# Computed formation energy and band gap across crystals of space group I4/mcm that contain oxygen

The table below lists the formation energy and band gap of 10 crystals of space group I4/mcm that contain oxygen, all calculated with PBE in CP2K 2026.2.

```
crystal	formation energy (eV/atom)	band gap (eV)
KO3	-0.5743	0.000
NaO3	-0.5014	0.000
RbO3	-0.5655	0.000
KBa4Sb3O	-1.3341	1.003
GaBiO3	-1.2757	1.122
PbTiO3	-2.2925	1.454
LaGaO3	-2.5960	2.984
LaScO3	-3.4470	3.217
YGaO3	-2.5579	3.557
LuAlO3	-3.1856	4.022
```

On the whole, a higher formation energy goes with a smaller band gap in this table. Against this trend, GaBiO3 has a higher formation energy than KBa4Sb3O (-1.2757 eV/atom and -1.3341 eV/atom), but a band gap that is larger, 1.122 eV as opposed to 1.003 eV.

As a rule, the band gaps obtained with PBE are smaller than measured band gaps.